Computed densities for a set of crystals of four elements

Listed below are the densities of 8 crystals of four elements, as obtained from calculations at the PBE level with VASP 6.6.1. The mean atomic mass is determined by the formula of each crystal and is therefore independent of the calculations. Volumes calculated with PBE tend to be slightly larger than measured ones, so the densities come out slightly too low.

| crystal | mean atomic mass (u) | density (g/cm³) |
|---|---|---|
| GaBi2Sb3S (P-62m) | 126.43 | 7.7 |
| GaBi2Sb3S (R-3m) | 126.43 | 7.6 |
| Ta3Au2AsO13 (P6/mmm) | 64.19 | 6.3 |
| MgZn2TeSe2 (Cmmm) | 73.43 | 4.8 |
| Al2Ge3B3N (P4/mmm) | 35.37 | 4.4 |
| RbGaAsO4 (F-43m) | 42.02 | 3.2 |
| Na3YbGeSe (Cmmm) | 65.60 | 3.0 |
| Mg2ZnSe2S (P6/mmm) | 50.67 | 2.5 |

In the majority of cases, the crystals of higher density are also those of higher mean atomic mass. Al2Ge3B3N and Na3YbGeSe go against this tendency. Al2Ge3B3N has the higher density of the two (4.4 g/cm³ against 3.0 g/cm³). Yet its mean atomic mass is lower: 35.37 u against 65.60 u. The lower density of Na3YbGeSe despite its heavier atoms is explained by the room they occupy: the volume per atom is 35.9 Å³, compared with 13.4 Å³ for Al2Ge3B3N. Taking separately the 3 crystals that contain selenium, one finds a mean density of 3.4 g/cm³ for them and of 5.8 g/cm³ for the rest.